Listed here are 9 sheets that contain oxygen together with their minimum direct gap, electron affinity and ionisation energy, which were obtained from HSE06 calculations in VASP. All crystal structures were relaxed beforehand with PBE+D3(BJ).

<table>
<tr><th>crystal</th><th>form</th><th>minimum direct gap (eV)</th><th>electron affinity (eV)</th><th>ionisation energy (eV)</th></tr>
<tr><td>Si3As2O9</td><td>2 layers</td><td>6.683</td><td>1.040</td><td>7.59</td></tr>
<tr><td>NaBH4O4</td><td>single layer</td><td>6.244</td><td>1.084</td><td>7.33</td></tr>
<tr><td>MgZnH4O4</td><td>3 layers</td><td>4.082</td><td>1.105</td><td>5.14</td></tr>
<tr><td>ZrP2H2O6</td><td>2 layers</td><td>6.109</td><td>1.611</td><td>7.72</td></tr>
<tr><td>Sb2Te2O</td><td>single layer</td><td>1.498</td><td>3.594</td><td>4.98</td></tr>
<tr><td>SbBrO</td><td>2 layers</td><td>3.113</td><td>4.861</td><td>7.26</td></tr>
<tr><td>CuAuO4F2</td><td>2 layers</td><td>2.047</td><td>6.032</td><td>8.08</td></tr>
<tr><td>V2O5</td><td>single layer</td><td>3.906</td><td>6.260</td><td>9.84</td></tr>
<tr><td>TaVO5</td><td>2 layers</td><td>3.700</td><td>6.326</td><td>9.63</td></tr>
</table>

Crystals with a larger electron affinity tend to have a smaller minimum direct gap. An exception is V2O5: its electron affinity (6.260 eV) is larger than that of Sb2Te2O (3.594 eV), yet its minimum direct gap, 3.906 eV, is larger than that of Sb2Te2O (1.498 eV). Across the table, the electron affinity ranges from 1.040 eV for Si3As2O9 to 6.326 eV for TaVO5. Splitting the table into the 3 crystals that contain hydrogen and the rest gives mean values of electron affinity of 1.267 eV and 4.686 eV, respectively.